We calculate the Grüneisen parameter, lattice parameter a and Poisson's ratio of 6 crystals of space group R-3m that contain carbon with PBEsol in VASP and collect the values in the table below.

```
crystal  Grüneisen parameter at 300 K   a (Å)  Poisson's ratio
TiTaC2                           1.68  3.0989             0.21
TiCrC2                           2.14  2.9301             0.22
CaCN2                            0.97  3.6626             0.38
Zr2CO                            1.66  3.2594             0.26
ZrTaC2                           1.72  3.2109             0.21
HfTaC2                           1.73  3.1900             0.20
```

The table shows a tendency for the lattice parameter a to decrease as the Grüneisen parameter increases. ZrTaC2 and TiTaC2 go against this tendency: ZrTaC2 has the larger Grüneisen parameter (1.72 against 1.68), yet its lattice parameter a is larger (3.2109 Å against 3.0989 Å).